The following table holds results for 14 films that contain oxygen, namely their band gap and electron affinity. These were computed with LDA in VASP. Before these calculations, the structures had been relaxed with a different method, PBEsol.

```
crystal        crystal structure    film  band gap (eV)  electron affinity (eV)
In2Ge2O7(110)               C2/m  15.7 Å            1.5                   6.173
TaVO5(010)                P2_1/m   3.7 Å            1.8                   5.402
SrO(110)               rock salt   7.2 Å            1.9                   1.588
LiBiO3(11-20)               R-3c   5.4 Å            0.5                   6.806
LiNbO3(0001)                 R-3   9.4 Å            4.0                   3.094
MgTa2O6(001)            P4_2/mnm   4.6 Å            1.5                   6.237
TaInO4(001)                 P2/c   5.2 Å            2.7                   4.548
Rh2O3(0001)                 R-3c   6.9 Å            0.2                   4.980
ZrTiO4(100)                 C2/m  18.2 Å            3.0                   4.710
Lu2O3(10-11)               P-3m1   8.1 Å            3.3                   2.516
SiO2(100)               P4_12_12   7.5 Å            5.4                   2.888
SnO2(001)                   Pa-3  10.2 Å            0.7                   7.012
Al2O3(0001)               P3_121  11.0 Å            3.4                   3.868
MgSnO3(11-20)                R-3  10.6 Å            1.3                   5.781
```

Across most of the table, the crystals with a larger electron affinity are the ones with a smaller band gap. This does not hold for MgTa2O6(001) and Rh2O3(0001). Although MgTa2O6(001) has the larger electron affinity of the two (6.237 eV against 4.980 eV), its band gap is larger, at 1.5 eV against 0.2 eV. The comparison of Al2O3(0001) with SrO(110) gives a further exception. Although Al2O3(0001) reaches a larger electron affinity of 3.868 eV, compared with 1.588 eV for SrO(110), its band gap (3.4 eV) is larger than that of SrO(110) (1.9 eV). Of the crystals in the table, SiO2(100) has the largest band gap, at 5.4 eV, and Rh2O3(0001) has the smallest, at 0.2 eV.